### Effective electron masses of crystals that contain potassium

This table contains calculated values of the effective electron masses for 9 crystals that contain potassium. The calculations were made with LAK in VASP 6.6.1. Relaxation of the crystal structures had been carried out with PBEsol in advance. The mean atomic mass is not a calculated result but follows from the formula.

| crystal | mean atomic mass (u) | electron mass (mₑ) |
|---|---|---|
| CsKIBr (P4mm) | 94.7 | 0.371 |
| K2Ge2I3Br3 (Cm) | 84.4 | 0.099 |
| K2SnPbO3 (C2) | 64.6 | 0.492 |
| KSrHfBiO6 (P4_2/mmc) | 61.0 | 0.307 |
| KLaSn2O6 (P4/mmm) | 51.1 | 0.261 |
| K4Cl3F (Pm-3m) | 35.2 | 0.478 |
| K4ClF3 (Pm-3m) | 31.1 | 0.524 |
| KAgH2O2 (Pma2) | 30.2 | 0.517 |
| K3NaCr2O8 (P-3m1) | 26.6 | 5.160 |

Where the mean atomic mass is higher, the effective electron mass is usually smaller. An exception is CsKIBr: its mean atomic mass is higher than that of KLaSn2O6 (94.7 u against 51.1 u), yet its effective electron mass is larger (0.371 mₑ against 0.261 mₑ). K3NaCr2O8 has the largest effective electron mass of the table, 5.160 mₑ, and K2Ge2I3Br3 the smallest, 0.099 mₑ.